Computed minimum direct gap, density and effective electron mass for crystals of space group P3m1

Below are minimum direct gap, density and effective electron mass for 8 crystals of space group P3m1. All numbers come from our own PBE calculations in VASP 6.6.1.

| crystal | minimum direct gap (eV) | density (g/cm³) | electron mass (mₑ) |
|---|---|---|---|
| ScAl4BN6 | 3.08 | 3.25 | 1.370 |
| Ti3CO8 | 2.67 | 1.94 | 1.305 |
| Zn5PbSe3S3 | 1.29 | 4.99 | 0.873 |
| Al2InB3N6 | 0.69 | 4.35 | 0.817 |
| HfSi2GeO8 | 3.91 | 2.84 | 0.638 |
| Cs3SbAsBr9 | 2.03 | 3.99 | 0.440 |
| LiCuCl2 | 1.44 | 2.88 | 0.351 |
| MgHgS2 | 0.76 | 4.81 | 0.117 |

We see a general tendency for a larger minimum direct gap to go with a lower density. Not every pair follows the pattern. For Zn5PbSe3S3 and Al2InB3N6, the minimum direct gaps are 1.29 eV and 0.69 eV, so Zn5PbSe3S3 has the larger minimum direct gap, yet the densities are 4.99 g/cm³ and 4.35 g/cm³, and the density of Zn5PbSe3S3 is the higher one.